# Density of states near the Fermi level and defect formation energy for a set of point defects in crystals that contain carbon

The density of states near the Fermi level and defect formation energy of 16 point defects in crystals that contain carbon are collected here. Each value is the result of a calculation with PBEsol in Quantum ESPRESSO 7.5.

| crystal | crystal structure | defect | DOS within 0.4 eV of the Fermi level (states/eV per atom) | defect formation energy (eV) |
|---|---|---|---|---|
| GaMo2C | P6_3/mmc | N interstitial, cell of 33 atoms | 0.5 | 0.083 |
| Ti4AlCdC2 | P-6m2 | Al-on-Cd antisite, cell of 32 atoms | 0.5 | -0.403 |
| TaC | P6_3mc | Ta interstitial, cell of 33 atoms | 0.4 | 2.714 |
| Zr4Al2CN | P-3m1 | C-on-N antisite, cell of 32 atoms | 0.4 | 1.820 |
| Ta2C | CdI2 type | Ta interstitial, cell of 28 atoms | 0.3 | 10.150 |
| Ti2CN | Pmmn | N-on-C antisite, cell of 32 atoms | 0.3 | -1.994 |
| HfNb2CN2 | P-3m1 | Nb vacancy, cell of 23 atoms | 0.3 | 2.557 |
| Hf2CO | R-3m | O vacancy, cell of 27 atoms | 0.3 | 4.609 |
| Hf4CN3 | Cmmm | C vacancy, cell of 31 atoms | 0.3 | 2.148 |
| HfTaNbC3 | Imm2 | C vacancy (site 2 of 3), cell of 29 atoms | 0.3 | 0.777 |
| Zr2Hf2CN3 | P-3m1 | N-on-C antisite, cell of 32 atoms | 0.3 | -2.323 |
| Zr3MoC4 | R-3m | O interstitial, cell of 33 atoms | 0.3 | 0.554 |
| Zr2CN | R-3m | N vacancy, cell of 27 atoms | 0.2 | 3.185 |
| Si3Ge3C2 | P3m1 | C vacancy (next to 1 Ge and 3 Si), cell of 31 atoms | 0.2 | -2.323 |
| MgBC | P-6m2 | B vacancy, cell of 35 atoms | 0.1 | 1.864 |
| Si3GeSn2C4 | R3m | Sn-on-Si antisite (next to 3 C), cell of 30 atoms | 0.1 | 0.326 |

Of the crystals listed, 3 contain tantalum. Their mean defect formation energy is 4.547 eV, while the remaining crystals average 0.777 eV. Between the density of states near the Fermi level and the defect formation energy, this table shows no clear connection.

The defects carry no charge. Atoms removed or added are exchanged with the pure elements.